### Crystals that contain silver, Fermi velocity and volume per atom from calculation

We report calculated Fermi velocity and volume per atom for 12 crystals that contain silver. Calculations used optB86b-vdW in VASP.

| crystal | structure | mean Fermi velocity (×10⁵ m/s) | volume per atom (Å³) |
|---|---|---|---|
| ZnAg | CsCl type | 14.6 | 15.6 |
| MgAg | CsCl type | 12.7 | 18.0 |
| AgAu3 | I4/mmm | 12.2 | 17.4 |
| Ag3Sn | P-3m1 | 11.2 | 19.4 |
| Cu3Ag | I4/mmm | 11.0 | 13.1 |
| InAg3 | P-3m1 | 10.9 | 18.8 |
| InNiAgPd | P3m1 | 4.7 | 16.2 |
| Hf2Ag | I4/mmm | 4.6 | 20.2 |
| ScAg | CsCl type | 4.3 | 19.7 |
| InCoAgPd | P3m1 | 2.9 | 16.1 |
| AgPd3 | I4/mmm | 2.4 | 15.4 |
| AgF | rock salt | 2.1 | 15.0 |

Among the listed crystals, volume per atom is largest for Hf2Ag (20.2 Å³) and smallest for Cu3Ag (13.1 Å³). Volume per atom and Fermi velocity show no systematic correlation here. Volume per atom is almost the same for ZnAg and AgPd3 (15.6 Å³, 15.4 Å³), whereas their Fermi velocity values are 14.6 ×10⁵ m/s and 2.4 ×10⁵ m/s.